The values in the table are the density, formation energy and density of states near the Fermi level of 15 crystals that contain sulfur, each calculated with r2SCAN+D3(BJ) in VASP 6.6.1.

| crystal | structure | density (g/cm³) | formation energy (eV/atom) | DOS within 0.2 eV of the Fermi level (states/eV per atom) |
|---|---|---|---|---|
| HgS | rock salt | 9.31 | -0.12 | 0.429 |
| SnTeS | P3m1 | 5.64 | -0.26 | 0.225 |
| PtMoSeS3 | Pm | 6.79 | -0.29 | 0.496 |
| CuS | wurtzite | 4.70 | -0.29 | 0.734 |
| WSnS4 | Cm | 5.73 | -0.42 | 0.254 |
| ReWSe2S2 | P3m1 | 8.60 | -0.52 | 0.603 |
| GaIn2Se2S2 | P3m1 | 4.85 | -0.64 | 0.430 |
| GaIn2SeS3 | P3m1 | 4.57 | -0.66 | 0.424 |
| Ta2ReSe4S2 | P3m1 | 8.01 | -0.72 | 0.686 |
| TaPtS4 | P2/m | 7.03 | -0.76 | 0.530 |
| TaTeS | P-6m2 | 8.25 | -0.76 | 1.009 |
| NbPtS4 | P-3m1 | 5.98 | -0.86 | 0.366 |
| Nb2CS2 | R-3m | 5.51 | -1.10 | 0.307 |
| HfTaSnS6 | P3m1 | 5.77 | -1.21 | 0.251 |
| LuS | NiAs type | 8.87 | -2.13 | 0.500 |

At one end of the range was HgS, with a formation energy of -0.12 eV/atom. At the other was LuS, with -2.13 eV/atom. No clear link between the density and the formation energy emerged from these values.